### Results for crystals that contain sulfur: density and mean nearest-neighbour distance

We calculated the density and mean nearest-neighbour distance of 11 crystals that contain sulfur with r2SCAN as implemented in the unnamed code, and the values are collected in the table.

```
crystal            density (g/cm³)  mean nearest-neighbour distance (Å)
AlS (Pnnm)                    2.11                                2.295
Na2S (P6_3/mmc)               2.15                                2.824
CaMg2S3 (P-3m1)               2.64                                2.657
W2MoS9 (Cmmm)                 3.76                                2.332
SiSnS (P4/nmm)                4.70                                2.636
Al2GaAg3S6 (P31m)             4.78                                2.416
GeBiSbS4 (I-4m2)              5.26                                2.703
CdS (rock salt)               5.92                                2.727
Pb2SeS3 (Fmm2)                6.60                                2.464
ZnPbS2 (I4/mcm)               6.64                                2.568
PtS2 (Pa-3)                   8.53                                2.407
```

No clear relation between the density and the mean nearest-neighbour distance was found in this table. With 2.824 Å, Na2S showed the largest mean nearest-neighbour distance of all entries. At the other end, the mean nearest-neighbour distance of AlS was 2.295 Å.